Formation energy, density and volume per atom of crystals that contain indium from calculation

The following table summarizes the formation energy, density and volume per atom calculated for 19 crystals that contain indium, where every calculation used SevenNet-l3i5 in SevenNet 0.13.0.

```
crystal             formation energy (eV/atom)  density (g/cm³)  volume per atom (Å³)
In4Sb3As (P3m1)                          −0.14             5.37                  34.7
Al3InSb2As2 (Pmm2)                       −0.26             4.29                  28.5
Ga2In2SbAs3 (R3m)                        −0.21             5.24                  28.3
AlGaIn4As6 (Cm)                          −0.30             5.04                  27.6
AlGaIn2As4 (Amm2)                        −0.32             4.88                  26.6
In4As3P (Cmmm)                           −0.05             6.39                  23.2
GaInAsN (Pm)                             −0.01             5.92                  19.2
In2NiPd (P2_1/m)                         −0.30             9.25                  17.7
Zr3Ti3In2C2 (P4mm)                       −0.57             6.44                  17.3
In2Pt10TeC (Pmmm)                        −0.01            16.43                  16.8
Ti2InN (R3m)                             −1.10             6.37                  14.6
GdInO3 (P-3m1)                           −2.40             7.80                  13.6
Ga2InN3 (Cmc2_1)                         −0.31             6.29                  13.0
YGaInN3 (I4mm)                           −0.41             6.75                  12.9
In2CdGeO6 (R3)                           −1.48             6.77                  12.5
Sc2InN3 (C2/m)                           −1.19             5.65                  12.1
AlGa2InO6 (Pm)                           −2.00             5.46                  11.5
Zn2Al3InO8 (Cm)                          −2.26             4.98                  10.8
Al2GaInO6 (P-3m1)                        −2.32             5.26                  10.6
```

The 5 crystals that contain oxygen have a mean formation energy of −2.09 eV/atom, while the remaining ones average −0.37 eV/atom. In general, a larger volume per atom goes along with a higher formation energy in this set. This trend does not hold for every pair, however. Of AlGaIn4As6 and In2Pt10TeC, AlGaIn4As6 has the larger volume per atom (27.6 Å³ against 16.8 Å³), yet its formation energy (−0.30 eV/atom) is lower than that of In2Pt10TeC (−0.01 eV/atom).